Calculated maximum gap near the Fermi level and substitution energy of lithium-doped crystals that contain oxygen

For 9 lithium-doped crystals that contain oxygen, the maximum gap near the Fermi level and substitution energy listed here were obtained from calculations with PBEsol, carried out in VASP.

| crystal | crystal structure | defect | max. gap near the Fermi level (eV) | substitution energy (eV) |
|---|---|---|---|---|
| AlCuO2 | R-3m | Li-doped, cell of 28 atoms | 2.096 | -1.94 |
| Na3ClO | Pm-3m | Li-doped, cell of 40 atoms | 2.101 | -0.53 |
| Mg3ZnO4 | Pm-3m | Li-doped, cell of 64 atoms | 2.710 | -0.37 |
| Na3BiO4 | P2/c | Li-doped, cell of 32 atoms | 2.272 | -0.30 |
| NaLaO2 | R-3m | Li-doped, cell of 28 atoms | 3.942 | -0.09 |
| NaNO3 | R-3c | Li-doped, cell of 40 atoms | 2.990 | -0.06 |
| Na2Ta4O11 | R-3c | Li-doped, cell of 34 atoms | 3.456 | 0.02 |
| NaAuO2 | Cmcm | Li-doped, cell of 32 atoms | 0.983 | 0.09 |
| NaLaTi2O6 | I-42m | Li-doped, cell of 40 atoms | 2.080 | 0.14 |

At the upper end of the range in maximum gap near the Fermi level stands Li-doped NaLaO2, with 3.942 eV. At the lower end stands Li-doped NaAuO2, with 0.983 eV. For the crystals listed, knowledge of the maximum gap near the Fermi level gives little indication of the substitution energy. The substitution energy of Li-doped AlCuO2 is -1.94 eV, that of Li-doped NaLaTi2O6 is 0.14 eV, even though the two crystals hardly differ in maximum gap near the Fermi level (2.096 eV and 2.080 eV). Each defect is taken to be neutral. In computing its energy, atoms are exchanged with the pure elements.